Table of density of states near the Fermi level and defect formation energy for point defects in crystals that contain hydrogen

The table lists the density of states near the Fermi level and defect formation energy of 8 point defects in crystals that contain hydrogen, calculated with PBE in GPAW 26.7.0.

\begin{tabular}{lrrrr}
\hline
crystal & crystal structure & defect & DOS within 0.4 eV of the Fermi level (states/eV per atom) & defect formation energy (eV) \\
\hline
NbH2 & fluorite & H vacancy, cell of 23 atoms & 0.357 & 0.0 \\
ZrHfH4 & C2/m & Hf-on-Zr antisite, cell of 24 atoms & 0.220 & 0.3 \\
Ti4H5 & P-42m & H vacancy (site 2 of 3), cell of 35 atoms & 0.560 & 0.9 \\
ScNbH2 & Pmmm & Nb-on-Sc antisite, cell of 32 atoms & 0.511 & 1.0 \\
SrGa2H2 & P-3m1 & H interstitial, cell of 31 atoms & 0.106 & 1.2 \\
ZrTiH2 & Pmmm & Ti interstitial, cell of 33 atoms & 0.643 & 2.5 \\
LuH2 & fluorite & Lu vacancy, cell of 23 atoms & 0.182 & 3.2 \\
Zr4H7O & P-43m & Zr interstitial, cell of 25 atoms & 0.249 & 6.3 \\
\hline
\end{tabular}

No clear trend links the defect formation energy to the density of states near the Fermi level here. Every defect carries no charge. The reference for exchanged atoms is the pure elements.